## Effective electron mass and band gap of crystals that contain titanium

The table lists the effective electron mass and band gap of 20 crystals that contain titanium. All values were calculated with AM05 in SIESTA. PBEsol was used for the preceding structure relaxation.

| crystal | structure | electron mass (mₑ) | band gap (eV) |
|---|---|---|---|
| BaSrHfTiO6 | P4/mmm | 0.65 | 1.752 |
| TiSn2Pb3O9 | Pm | 0.42 | 1.496 |
| Ca3ZrTi2O9 | P-3m1 | 0.59 | 2.241 |
| Sr3Zr2TiO9 | Cmmm | 0.61 | 2.497 |
| SrTi2PbO6 | I-42m | 0.60 | 1.870 |
| Sr3ZrTi2O9 | P-3m1 | 0.56 | 2.155 |
| Ti2N2O | Cmc2_1 | 0.90 | 2.099 |
| SrCaTi2O6 | Fm-3m | 0.52 | 1.837 |
| Sr2CaTi3O9 | P4/mmm | 0.52 | 1.817 |
| MgTiSb2S6 | R3 | 1.22 | 0.699 |
| MgTiBi2S6 | R3 | 1.07 | 0.791 |
| TiMnO3 | R-3 | 2.29 | 1.161 |
| KYTi2O6 | I-42m | 1.12 | 2.080 |
| Ba2CaTi3O9 | Cmmm | 0.54 | 1.754 |
| TiCoSb | half-Heusler | 2.12 | 1.139 |
| ZrTiPb2O6 | R3m | 1.15 | 2.569 |
| Ti3GeN4O2 | P1 | 2.25 | 2.185 |
| Mg2ZrTiO6 | Fm-3m | 0.28 | 1.225 |
| Ba3ZrTi2O9 | P-3m1 | 0.57 | 2.088 |
| Ba3HfTi2O9 | Amm2 | 0.66 | 2.087 |

The effective electron mass is largest for TiMnO3, with 2.29 mₑ. It is smallest for Mg2ZrTiO6, with 0.28 mₑ. These data show no clear trend of band gap with effective electron mass.

In the series Ca3ZrTi2O9 0.59 mₑ, Sr3ZrTi2O9 0.56 mₑ, Ba3ZrTi2O9 0.57 mₑ, one element moves down its group of the periodic table. The effective electron mass does not change in one direction throughout. A similar effective electron mass does not mean a similar band gap. TiMnO3 has 2.29 mₑ and 1.161 eV, while Ti3GeN4O2 has 2.25 mₑ and 2.185 eV.